# Crystals of two elements: calculated mean nearest-neighbour distance, elastic constant C11 and maximum zone-centre phonon frequency without LO shift

Listed below are 12 crystals of two elements together with their mean nearest-neighbour distance, elastic constant C11 and maximum zone-centre phonon frequency without LO shift. These quantities were computed at the PET-OMAD-S level, and UPET 0.3.1 was used for all calculations.

\begin{tabular}{lrrr}
\hline
crystal & mean nearest-neighbour distance (Å) & C11 (GPa) & max. phonon at Γ, no LO shift (cm⁻¹) \\
\hline
ZrO2 (P4\_2/nmc) & 2.07 & 362 & 632 \\
Si9C (I-4m2) & 2.24 & 185 & 579 \\
Al2Pt (antifluorite) & 2.55 & 181 & 295 \\
V3Ag (Cu3Au type) & 2.70 & 167 & 279 \\
RhSn (NiAs type) & 2.66 & 154 & 211 \\
BeS (zinc blende) & 2.10 & 151 & 573 \\
LuBi (rock salt) & 3.10 & 120 & 99 \\
La2S3 (P-3m1) & 2.85 & 85 & 234 \\
Mg3Sn (Cu3Au type) & 3.13 & 76 & 250 \\
Li9Ge4 (P6\_3/mmc) & 2.57 & 69 & 428 \\
LaHg (CsCl type) & 3.32 & 57 & 80 \\
NaBr (rock salt) & 2.97 & 45 & 135 \\
\hline
\end{tabular}

Crystals with a higher elastic constant C11 tend to have a smaller mean nearest-neighbour distance. An exception is found for LuBi and Li9Ge4. The elastic constant C11 of LuBi is higher (120 GPa against 69 GPa), yet its mean nearest-neighbour distance is larger (3.10 Å against 2.57 Å). Of all entries, ZrO2 shows the highest elastic constant C11 (362 GPa) and NaBr the lowest (45 GPa).